Computed effective hole mass and minimum direct gap of selected crystals of three elements

Table contents: effective hole mass and minimum direct gap of 12 crystals of three elements, from PBE calculations performed with CP2K. All structures had been relaxed with rev-vdW-DF2 prior to these calculations. Mean atomic mass is determined by the formula and was not computed.

```
crystal           hole mass (mₑ)  mean atomic mass (u)  minimum direct gap (eV)
W4Te5Se3 (P3m1)              1.4                   134                    0.881
Hf2Se3S (Cm)                 0.3                   104                    0.614
SnPbO2 (P4mm)                1.7                    89                    1.768
Sn3PbO4 (Cm)                 1.0                    78                    1.436
GePbO2 (P4mm)                1.1                    78                    1.781
GeSnS2 (Pmc2_1)              0.7                    64                    1.202
HfCdCl6 (R-3m)               3.8                    63                    3.774
WMo3S8 (P-6m2)               0.8                    61                    1.523
GeSnO2 (Pmn2_1)              0.6                    56                    2.130
Sc2Ge2S5 (P-3m1)             0.5                    44                    0.940
WMo3O12 (Pm)                 1.8                    41                    2.180
NbBO4 (Cmmm)                 0.5                    28                    1.074
```

The minimum direct gap ranges from 0.614 eV for Hf2Se3S to 3.774 eV for HfCdCl6. A larger effective hole mass is mostly accompanied by a larger minimum direct gap. W4Te5Se3 deviates from this trend: its effective hole mass (1.4 mₑ) exceeds that of GeSnO2 (0.6 mₑ), yet its minimum direct gap (0.881 eV) is smaller than that of GeSnO2 (2.130 eV). Mean minimum direct gap: 1.070 eV for the 4 crystals that contain sulfur, 1.878 eV for the rest.